Here are calculated substitution energy and gap between filled and empty levels for 6 point defects in crystals that contain zinc. The calculations were done with r2SCAN in VASP 6.6.1.

```
crystal     crystal structure                      defect  substitution energy (eV)  gap between filled and empty levels (eV)
ZnCdSi2As4                I-4  Hg-doped, cell of 64 atoms                      0.92                                       1.2
MgZn4O5                I4/mmm  Sn-doped, cell of 50 atoms                      2.96                                       1.0
ZnAg2GeTe4                I-4  Si-doped, cell of 32 atoms                     -0.07                                       0.5
Zn2SiGeAs4                I-4  Al-doped, cell of 32 atoms                     -0.21                                       0.0
Zn3Hg2S5                  R3m  As-doped, cell of 30 atoms                      2.48                                       0.0
Cu2ZnSnS4                 I-4  Ta-doped, cell of 40 atoms                      1.74                                       0.0
```

In this set, substitution energy and gap between filled and empty levels do not seem to be related in any clear way.